## Computed band gap, electron affinity and ionisation energy of films that contain nitrogen

The table lists band gap, electron affinity and ionisation energy for 8 films that contain nitrogen. I calculated every value with PBE, running the unnamed code.

| crystal | crystal structure | film | band gap (eV) | electron affinity (eV) | ionisation energy (eV) |
|---|---|---|---|---|---|
| InN(11-20) | wurtzite | 5.4 Å | 0.38 | 4.81 | 5.18 |
| In2PN(11-20) | P3m1 | 5.8 Å | 0.56 | 4.62 | 5.17 |
| Al9As2PN6(100) | – | 10 Å, P at the surface | 1.33 | 3.84 | 5.17 |
| Al2Ga2AsN3(010) | Cm | 6.8 Å | 1.33 | 3.82 | 5.15 |
| MgGeN2(11-20) | P3m1 | 6.5 Å | 1.04 | 4.03 | 5.07 |
| AlIn2As2N(100) | Imm2 | 3.8 Å | 0.73 | 4.19 | 4.91 |
| Sc3GaN4(100) | I4/mmm | 6.7 Å | 1.05 | 2.81 | 3.86 |
| ScN(001) | rock salt | 6.8 Å | 0.18 | 3.32 | 3.51 |

- InN(11-20) has the largest electron affinity in the table, at 4.81 eV, and Sc3GaN4(100) the smallest, at 2.81 eV.
- Broadly speaking, a crystal with a larger electron affinity also has a higher ionisation energy, but the pattern is not strict.
- AlIn2As2N(100) and Al9As2PN6(100) go the other way. The electron affinity is 4.19 eV for AlIn2As2N(100) and 3.84 eV for Al9As2PN6(100), so larger for AlIn2As2N(100), but the ionisation energy of AlIn2As2N(100) is lower, 4.91 eV against 5.17 eV.